# Effective electron mass and minimum direct gap of crystals that contain cadmium

This table gives 15 crystals that contain cadmium with their effective electron mass and minimum direct gap, calculated in VASP with mBJ. Relaxation of the structures was done earlier, with PBE.

```
crystal	structure	electron mass (mₑ)	minimum direct gap (eV)
CdTiO3	R-3	2.8	4.19
RbCd2BO3F2	R32	0.8	6.07
MgCdPb2O4	Pm	0.7	2.96
LiCdAsO4	I-4	0.6	5.50
Cd2B2O5	P-1	0.5	4.71
Cd2SO4	P2/c	0.5	3.38
Be4CdSe5	I-4m2	0.4	3.22
HfCd4SnO8	P2/m	0.3	2.67
CdSnO3	C2/m	0.3	2.13
Mg2Cd3Te4Se	R3m	0.2	1.61
ZnBeCd2Se4	Pm	0.2	2.18
Zn4CdSe4S	Imm2	0.2	2.56
Cd5TeSe2S2	I-4m2	0.2	1.67
ZnCd3Se4	P-43m	0.2	2.00
Cd4Hg2Se5S	P3m1	0.1	0.92
```

- CdTiO3 has the largest effective electron mass at 2.8 mₑ. Cd4Hg2Se5S has the smallest effective electron mass at 0.1 mₑ.
- Effective electron mass tends to be larger where minimum direct gap is larger.
- Cd2B2O5 and MgCdPb2O4 go against this: Cd2B2O5 has the larger minimum direct gap (4.71 eV against 2.96 eV) but the smaller effective electron mass (0.5 mₑ against 0.7 mₑ).